# Calculated volume per atom and net spin moment per atom for crystals that contain rhodium

This table holds calculated volume per atom and net spin moment per atom for 15 crystals that contain rhodium. The method was PBE+U, and the program VASP 6.6.1.

```
crystal,volume per atom (Å³),net moment per atom (μB)
SrCo3Rh4O12 (Im-3),10.51,0.10
LiCrRhO4 (Imma),10.87,0.29
MnRh3O6 (Cmmm),11.33,0.45
Sr3CoRhO6 (C2/c),13.77,0.18
CoAgRhF6 (P4_2nm),13.85,0.33
Sr6Cr2Rh3O15 (R32),13.98,0.12
EuCo4Rh4Ir4 (I4/mmm),15.33,0.27
RbNiRhF6 (Imma),15.69,0.00
RbFeRhF6 (Imma),16.37,0.00
EuZn10Rh2 (Cmcm),16.39,0.56
Gd2Al9Rh3 (Cmcm),16.98,0.00
Ca3GdRh20Sb6 (R3m),17.64,0.23
Eu4Ga16Rh3 (P4/mmm),19.58,0.00
Gd6Hg4PdRh12 (Im-3m),19.70,1.87
Eu4MgRh (F-43m),33.92,4.84
```

The volume per atom does not follow the net spin moment per atom in any evident way here. A mean volume per atom of 21.30 Å³ is found for the 4 crystals that contain europium, and one of 14.61 Å³ for the others. It should be recorded that calculations of this type do not settle whether the crystals can be made, and some have not been made.